Summary of mean nearest-neighbour distance and surface energy across films that contain niobium

You'll find 11 films that contain niobium listed below together with their mean nearest-neighbour distance and surface energy, each calculated with SevenNet-0 using SevenNet.

```
crystal        crystal structure    film  mean nearest-neighbour distance (Å)  surface energy (J/m²)
TiNbO4(100)                I-4m2   5.9 Å                               1.9068                    0.6
ZrTiNbN3(010)               Imm2   8.9 Å                               2.1141                    1.0
Ta2NbGe6(001)               C222  20.4 Å                               2.6674                    1.1
NbC(110)             zinc blende  13.7 Å                               2.0759                    1.8
Nb2AsP(010)                 Imm2   5.1 Å                               2.5507                    1.9
TaNbTc2(110)             Heusler   9.0 Å                               2.6481                    2.1
Nb3Co8(100)                 C2/m   8.0 Å                               2.5147                    2.2
TaNbC2(11-20)              P-6m2   9.1 Å                               2.1823                    2.3
Nb2C(11-20)            CdI2 type   4.7 Å                               2.1238                    2.7
HfNbC2(11-20)               R-3m   9.7 Å                               2.1796                    2.9
Nb2Mo3(100)                 C2/m   6.5 Å                               2.4672                    2.9
```

Ta2NbGe6(001) has the largest mean nearest-neighbour distance in the table, at 2.6674 Å, and TiNbO4(100) the smallest, at 1.9068 Å. As far as this table goes, knowing the mean nearest-neighbour distance of a crystal tells you little about its surface energy. Although ZrTiNbN3(010) and Nb2C(11-20) share nearly the same mean nearest-neighbour distance, 2.1141 Å against 2.1238 Å, the surface energy of ZrTiNbN3(010) is 1.0 J/m² and that of Nb2C(11-20) is 2.7 J/m², a clear difference.